Calculated volume per atom and bulk modulus for crystals that contain aluminium

We calculated the volume per atom and bulk modulus of 12 crystals that contain aluminium with SevenNet-l3i5 in SevenNet 0.13.0. The table gives the values.

| crystal | volume per atom (Å³) | bulk modulus (GPa) |
|---|---|---|
| AlGa6N7 (C2/m) | 9.57 | 217 |
| KAlRu2O6 (Imm2) | 11.33 | 188 |
| AlIn4N5 (R-3m) | 12.12 | 181 |
| AlAgPtIr (P4mm) | 15.49 | 165 |
| V12AlSn3 (Fm-3) | 14.98 | 156 |
| Ba2AlSbO6 (P4/mmm) | 13.30 | 137 |
| AlGa5PN5 (Cm) | 12.72 | 137 |
| AlGa5P5N (Cm) | 18.88 | 82 |
| SrAlGaGe2O8 (P3) | 15.42 | 80 |
| Al3InSb2AsP (Cm) | 27.53 | 57 |
| CaAl2Ga2 (C2/m) | 21.00 | 55 |
| Sr5AlHg4 (P4/mmm) | 32.14 | 29 |

The volume per atom and the bulk modulus mostly ran in opposite directions: crystals with a larger volume per atom generally showed a lower bulk modulus. Comparing AlAgPtIr with Ba2AlSbO6 went against the tendency: the volume per atom of AlAgPtIr was larger (15.49 Å³ against 13.30 Å³), yet its bulk modulus was higher (165 GPa against 137 GPa). A nearly equal volume per atom did not mean a similar bulk modulus: AlAgPtIr (15.49 Å³) and SrAlGaGe2O8 (15.42 Å³) gave a bulk modulus of 165 GPa and 80 GPa, respectively. Of the crystals in the table, AlGa6N7 had the highest bulk modulus, at 217 GPa, and Sr5AlHg4 the lowest bulk modulus, at 29 GPa.

Whether all of these crystals can be made was not settled by these calculations. Some of them exist only on paper.